### Volume per atom and formation energy of crystals that contain gallium from calculation

We calculated the volume per atom and formation energy of 16 crystals that contain gallium with PBE in VASP 6.6.1, and the table collects the results. The formula alone fixes the mean atomic mass, so this column is not a calculated result.

| crystal | mean atomic mass (u) | volume per atom (Å³) | formation energy (eV/atom) |
|---|---|---|---|
| YGaFe (Pnma) | 71.49 | 18.8 | -0.317 |
| Ga3Fe2Ni3Ge2 (Cmcm) | 64.22 | 13.3 | -0.238 |
| AlGa5Sb3N3 (Pm) | 65.24 | 22.8 | -0.088 |
| Ga7Sb3P4 (Cm) | 69.80 | 24.4 | -0.253 |
| Sm3GaCoS7 (P6_3) | 67.01 | 21.1 | -1.762 |
| ScGa4Fe3Co8 (R-3m) | 60.18 | 12.1 | -0.266 |
| GaInN2 (Cm) | 53.14 | 13.8 | -0.133 |
| GaIn2Sb2P (P3m1) | 95.64 | 30.9 | -0.132 |
| Sm2CrGa8 (P4/mmm) | 82.77 | 19.6 | -0.382 |
| Ga3InSb4 (P3m1) | 101.38 | 31.6 | -0.124 |
| GaIn2Bi3 (P3m1) | 154.38 | 38.1 | 0.022 |
| GaSbSe3 (Immm) | 85.68 | 24.5 | -0.170 |
| GaInAsP (Cm) | 72.61 | 25.0 | -0.263 |
| GaIr2Sb (P-6m2) | 143.98 | 18.4 | -0.227 |
| AlGa3InP5 (R3m) | 50.58 | 21.9 | -0.404 |
| AlGaO3 (Pnma) | 28.94 | 9.6 | -2.239 |

The largest volume per atom belongs to GaIn2Bi3, at 38.1 Å³. The smallest belongs to AlGaO3, at 9.6 Å³. A higher mean atomic mass tends to go with a larger volume per atom in this table. The tendency does not hold for GaIr2Sb and Ga7Sb3P4. Although GaIr2Sb has the higher mean atomic mass, 143.98 u compared with 69.80 u, its volume per atom of 18.4 Å³ is smaller than the 24.4 Å³ of Ga7Sb3P4. YGaFe and AlGa5Sb3N3 also do not follow the rule. Judged by mean atomic mass, YGaFe ranks above AlGa5Sb3N3 (71.49 u against 65.24 u), whereas its volume per atom is smaller than that of AlGa5Sb3N3, at 18.8 Å³ compared with 22.8 Å³.